Calculations with PET-OMat-S in UPET 0.3.1 gave the formation energy and mean nearest-neighbour distance of 14 crystals that contain nickel, which are listed here.

| crystal | structure | formation energy (eV/atom) | mean nearest-neighbour distance (Å) |
|---|---|---|---|
| Fe3NiP | Pm-3m | 0.462 | 2.24 |
| MnNiP | Pnma | -0.584 | 2.24 |
| Ti4Ni3P8 | P-4m2 | -0.806 | 2.38 |
| ZrTiNi2Si4 | Pm | -0.565 | 2.45 |
| Al3FeNi3Cu | P4mm | -0.431 | 2.46 |
| CrNi6Mo | Pmm2 | -0.054 | 2.48 |
| CoNi6Pt | Pmm2 | -0.011 | 2.48 |
| InNi3CuAg | P-6m2 | 0.148 | 2.52 |
| MnNiRhSi | F-43m | -0.432 | 2.53 |
| Al2NiRh | P4/mmm | -0.848 | 2.54 |
| LaNi2As2 | I4/mmm | -0.832 | 2.55 |
| Ni5Pd3 | I4/mmm | 0.039 | 2.60 |
| Ni2AuSn | Heusler | -0.119 | 2.68 |
| La2NiCuSb4 | P-4m2 | -0.737 | 2.92 |

Within this set, the mean nearest-neighbour distance does not follow the formation energy in any clear way.